Using MACE at the MACE-MPA-0 level, the density, formation energy, maximum zone-centre phonon frequency without LO shift and volume per atom were worked out for 17 crystals that contain phosphorus, as the table shows.

| crystal | structure | density (g/cm³) | formation energy (eV/atom) | max. phonon at Γ, no LO shift (cm⁻¹) | volume per atom (Å³) |
|---|---|---|---|---|---|
| Ba3PN | Pm-3m | 4.9 | −0.59 | 96 | 31.236 |
| Ga3BiSbP | Cm | 5.8 | −0.16 | 328 | 27.210 |
| Ga2In4As3P3 | Cm | 4.9 | −0.27 | 334 | 26.124 |
| AlGaIn2P4 | Pmm2 | 4.0 | −0.37 | 394 | 23.644 |
| Al4As3P | Pc | 3.3 | −0.52 | 388 | 22.663 |
| AlGa2AsP2 | I-4m2 | 3.9 | −0.47 | 411 | 21.715 |
| Al8AsP7 | Pmm2 | 2.5 | −0.62 | 460 | 20.970 |
| HfPtP2Cl2 | P2/m | 6.9 | −0.55 | 329 | 20.280 |
| Zn3AsP | Pmm2 | 5.1 | −0.11 | 265 | 19.832 |
| InB3Sb2P2 | Pm | 5.1 | 0.15 | 564 | 18.377 |
| AlGa5P4N2 | Cm | 4.2 | −0.34 | 437 | 17.506 |
| Ge2PNO | Cc | 4.0 | −0.43 | 618 | 17.060 |
| Al5AsP2N2 | Cm | 3.1 | −0.75 | 609 | 16.267 |
| Ga5BP3N3 | Cm | 4.7 | −0.15 | 645 | 14.493 |
| WPN3 | Amm2 | 6.3 | −0.20 | 985 | 13.575 |
| BaCaYPO6 | F-43m | 5.2 | −2.86 | 720 | 12.652 |
| B5AsP2N2 | Cm | 3.7 | −0.19 | 710 | 9.825 |

Broadly, the crystals with the larger volumes per atom were those with the lower maximum zone-centre phonon frequencies without LO shift. The tendency did not hold for AlGaIn2P4 and Zn3AsP. Although AlGaIn2P4 had the larger volume per atom, 23.644 Å³ against 19.832 Å³, its maximum zone-centre phonon frequency without LO shift was higher (394 cm⁻¹ against 265 cm⁻¹). No crystal in the table exceeded the volume per atom of Ba3PN, which came to 31.236 Å³, and none fell below the 9.825 Å³ of B5AsP2N2. Among the 3 crystals that contain boron, the volume per atom averaged 14.232 Å³, against 20.767 Å³ among the rest.

These results did not reveal which crystals could be made in practice. Some of them existed only on paper.